The table lists the gap between filled and empty levels and maximum atomic spin moment of 7 point defects in crystals that contain oxygen. All values were calculated with TASK in VASP. The geometry of each crystal was relaxed beforehand, using r2SCAN.

```
crystal	crystal structure	defect	gap between filled and empty levels (eV)	max. spin moment of an atom (μB)
BaWO4	I4_1/a	Cs-doped, cell of 24 atoms	0.00	0.1
YTaO4	C2/c	Sr-doped, cell of 24 atoms	0.00	0.1
CaWO4	I4_1/a	Ta-doped, cell of 24 atoms	0.00	0.2
Sc2O3	C2/m	Cd-doped, cell of 45 atoms	0.00	0.2
Cu2O	Pn-3m	Ru-doped, cell of 24 atoms	0.25	2.0
LiTaO3	R3c	Co-doped, cell of 40 atoms	0.00	2.7
MgAl2O4	Cmcm	Fe-doped, cell of 42 atoms	1.15	3.7
```

In most cases, a larger gap between filled and empty levels goes with a larger maximum atomic spin moment. The tendency fails for Ru-doped Cu2O and Co-doped LiTaO3. Of the two, Ru-doped Cu2O has the larger gap between filled and empty levels, with 0.25 eV against 0.00 eV. But the maximum atomic spin moment of Ru-doped Cu2O is smaller: 2.0 μB against 2.7 μB.